**Calculated maximum atomic spin moment and formation energy, crystals of three elements**

The following table holds maximum atomic spin moment and formation energy of 14 crystals of three elements, as computed with PBE in GPAW 26.7.0.

```
crystal             max. spin moment of an atom (μB)  formation energy (eV/atom)
NbCo8Mo3 (P-4m2)                                0.72                     -0.0173
Mn3Fe9Co4 (Pmmm)                                2.48                      0.0264
Mn4ZnO8 (C2/m)                                  3.76                     -1.5308
CoNiCu2 (P4mm)                                  1.68                      0.0492
MnCd4Te5 (Imm2)                                 4.14                     -0.3853
MnPbSe2 (I4_1/amd)                              4.15                     -0.4149
Hf3V2N5 (Immm)                                  1.44                     -1.3526
CdFe3Sn (R3m)                                   2.24                      0.1460
FeAsO4 (Cmcm)                                   3.94                     -1.1046
TiVO4 (Cmmm)                                    0.95                     -2.6132
MnAgAs (P4/nmm)                                 3.61                      0.0883
HfAl3Co4 (Im-3m)                                0.30                     -0.5029
Fe3Co2Ni (P2/m)                                 2.78                     -0.0217
VWO4 (Pc)                                       1.58                     -1.9970
```

For this set, knowing the maximum atomic spin moment tells us little about the formation energy. Mean maximum atomic spin moment: 3.63 μB for the 5 crystals that contain manganese, 1.74 μB for all others. MnPbSe2 has the largest maximum atomic spin moment in the table, at 4.15 μB, and HfAl3Co4 the smallest, at 0.30 μB.